**Calculated mean nearest-neighbour distance and density of crystals of space group P-6m2**

This brief covers 10 crystals of space group P-6m2. Their mean nearest-neighbour distance and density, as listed in the table, were calculated with PET-OMat-S in UPET 0.3.1.

| crystal | mean nearest-neighbour distance (Å) | density (g/cm³) |
|---|---|---|
| Fe7Ni | 2.41 | 9.0 |
| La2NiSi3 | 2.64 | 5.5 |
| Ti2SiPb | 2.65 | 6.9 |
| In2AgSn2Sb | 3.06 | 7.3 |
| LiMg2 | 3.07 | 1.4 |
| CdNi2Pb | 2.65 | 10.0 |
| Pt3Ir | 2.77 | 20.9 |
| LaRu3SiSb | 2.65 | 8.8 |
| Nb4VC2N3 | 2.21 | 7.5 |
| Mn3Ga | 2.47 | 8.3 |

No clear relation between mean nearest-neighbour distance and density is evident in this table. In terms of mean nearest-neighbour distance, LiMg2 (3.07 Å) and Nb4VC2N3 (2.21 Å) mark the two ends of the range.